**Crystals of space group P3m1 that contain nitrogen, calculated lattice parameter a and basal-plane product of resistivity and mean free path**

Listed: 9 crystals of space group P3m1 that contain nitrogen, with their lattice parameter a and basal-plane product of resistivity and mean free path from PBEsol calculations in VASP 6.6.1.

| crystal | a (Å) | basal-plane product of resistivity and mean free path (×10⁻¹⁶ Ω m²) |
|---|---|---|
| In3AsN2 | 3.72 | 40.0 |
| Ga2InAsN2 | 3.55 | 41.1 |
| ZrHfCN | 3.19 | 21.5 |
| HfTa2CN2 | 3.14 | 6.4 |
| Ti2Ta2CN | 3.04 | 15.5 |
| TaWN2 | 3.03 | 8.7 |
| Ti2MoCN2 | 3.00 | 7.5 |
| Ta2V2CN | 3.00 | 12.5 |
| TaWMoN3 | 2.88 | 7.7 |

Basal-plane product of resistivity and mean free path: maximum 41.1 ×10⁻¹⁶ Ω m² (Ga2InAsN2), minimum 6.4 ×10⁻¹⁶ Ω m² (HfTa2CN2). Basal-plane product of resistivity and mean free path and lattice parameter a mostly rise together: a larger basal-plane product of resistivity and mean free path usually means a larger lattice parameter a. This does not hold for Ta2V2CN and HfTa2CN2. The basal-plane product of resistivity and mean free path of Ta2V2CN, 12.5 ×10⁻¹⁶ Ω m², exceeds the 6.4 ×10⁻¹⁶ Ω m² of HfTa2CN2, but the lattice parameter a of Ta2V2CN is smaller: 3.00 Å against 3.14 Å. Of the crystals, 5 contain tantalum. Their mean basal-plane product of resistivity and mean free path is 10.2 ×10⁻¹⁶ Ω m², against 27.5 ×10⁻¹⁶ Ω m² for the others. Whether each of these crystals can actually be made is not established by the calculations, and some are known only on paper.